Listed here are 18 point defects in crystals that contain titanium together with their density of states near the Fermi level, outward shift of the neighbours and maximum shift of a host atom, as calculated in VASP at the PBE level.

| crystal | crystal structure | defect | DOS within 0.4 eV of the Fermi level (states/eV per atom) | mean outward shift of neighbours (Å) | max. shift of a host atom (Å) |
|---|---|---|---|---|---|
| ScTiN2 | Pmmn | N vacancy (next to 4 Sc and 2 Ti), cell of 31 atoms | 0.32 | 0.078 | 0.110 |
| TiTaSi4 | F222 | Si vacancy (next to 9 Si, 2 Ta and 3 Ti), cell of 35 atoms | 0.35 | -0.043 | 0.138 |
| HfTi4N5 | I4/m | Ti vacancy, cell of 29 atoms | 0.35 | 0.085 | 0.129 |
| TiReGe | P-62m | Ge-on-Ti antisite, cell of 27 atoms | 0.37 | -0.005 | 0.153 |
| HfTiN2 | P4/mmm | Ti vacancy, cell of 31 atoms | 0.40 | 0.095 | 0.100 |
| TiAlC2 | R-3m | Ti-on-Al antisite, cell of 28 atoms | 0.41 | -0.011 | 0.028 |
| TiN | I4/mmm | Ti vacancy, +3% biaxial strain in the (001) plane, cell of 31 atoms | 0.45 | 0.059 | 0.075 |
| TiTaSi2 | R-3m | Si vacancy, cell of 27 atoms | 0.50 | 0.034 | 0.043 |
| TiMoN | P31m | N vacancy (site 1 of 2), cell of 26 atoms | 0.57 | 0.016 | 0.031 |
| TiSi | Pnma | Si vacancy, cell of 31 atoms | 0.58 | -0.021 | 0.129 |
| Ti3IrSi4 | Pmc2_1 | Si vacancy (site 1 of 4), cell of 31 atoms | 0.60 | -0.012 | 0.192 |
| Ti4Al11Ni | P4mm | Al vacancy (site 7 of 7), cell of 31 atoms | 0.60 | -0.031 | 0.077 |
| Ti4Al7Pt | Pmmm | Al vacancy (site 2 of 5), cell of 23 atoms | 0.66 | -0.007 | 0.071 |
| Ti4Si3Ge | Fmmm | Ti vacancy (site 1 of 2), cell of 31 atoms | 0.68 | -0.025 | 0.176 |
| Ti3Co3Si2Ge | P-62m | Ti-on-Si antisite, cell of 27 atoms | 0.72 | 0.100 | 0.192 |
| Ti2AlGa | Cmmm | Ga vacancy, cell of 31 atoms | 0.88 | -0.007 | 0.049 |
| Ti6GaBSb | P-6 | Ti vacancy (14-fold site), cell of 26 atoms | 0.98 | 0.089 | 0.140 |
| TiCrCo4 | F-43m | Ti-on-Co antisite, cell of 24 atoms | 1.42 | 0.019 | 0.099 |

The maximum shift of a host atom shows no obvious dependence on the outward shift of the neighbours across the table. In terms of outward shift of the neighbours, the Ti-on-Si antisite in Ti3Co3Si2Ge comes top with 0.100 Å and the Si vacancy in TiTaSi4 bottom with -0.043 Å. Splitting the table, the 5 crystals that contain nitrogen give a mean outward shift of the neighbours of 0.067 Å, while the others give 0.006 Å.